Band gap and elastic constant C44 for a set of crystals that contain arsenic

Here you find 8 crystals that contain arsenic. For each of them, the band gap and elastic constant C44 were calculated with WC in SIESTA, and the table shows the results.

| crystal | band gap (eV) | C44 (GPa) |
|---|---|---|
| ZrAs (P6_3/mmc) | 0.0 | 119.01 |
| Ca3AsN (Pm-3m) | 0.7 | 51.63 |
| AlInAs2 (I-42d) | 0.8 | 43.18 |
| MgSiAs2 (I-42d) | 1.2 | 40.28 |
| MgHgSn2As4 (I-4) | 0.0 | 28.88 |
| Y2Be3As4 (P-6m2) | 0.0 | 24.30 |
| MgHgPb2As4 (I-4) | 0.0 | 22.44 |
| Cs2AgAsBr6 (Fm-3m) | 0.6 | 9.48 |

No clear connection between the elastic constant C44 and the band gap can be seen in this table.